A table of elastic constant C13, elastic constant C12 and maximum zone-centre phonon frequency without LO shift for crystals of space group P4/mmm

What the table holds is the elastic constant C13, elastic constant C12 and maximum zone-centre phonon frequency without LO shift of 10 crystals of space group P4/mmm, and every value comes from a PET-OMat-S calculation run in UPET 0.3.1.

| crystal | C13 (GPa) | C12 (GPa) | max. phonon at Γ, no LO shift (cm⁻¹) |
|---|---|---|---|
| TiMnPb2O6 | 105 | 108 | 623 |
| Sr2TiMnO6 | 81 | 79 | 657 |
| Re5Mo3 | 254 | 250 | 168 |
| Sr2VPtO6 | 97 | 109 | 759 |
| GaCuRe2 | 220 | 223 | 252 |
| TaRhRu2 | 209 | 205 | 205 |
| Al2Cu | 65 | 26 | 346 |
| Nb3Co12W | 162 | 161 | 261 |
| Sr2HfMnO6 | 65 | 72 | 700 |
| CuRu7 | 233 | 91 | 236 |

As a rough rule in this table, a higher elastic constant C13 goes along with a lower maximum zone-centre phonon frequency without LO shift, with some exceptions. Not every pair fits. With 97 GPa, Sr2VPtO6 has a higher elastic constant C13 than Al2Cu (65 GPa), and still its maximum zone-centre phonon frequency without LO shift of 759 cm⁻¹ is higher than that of Al2Cu, 346 cm⁻¹.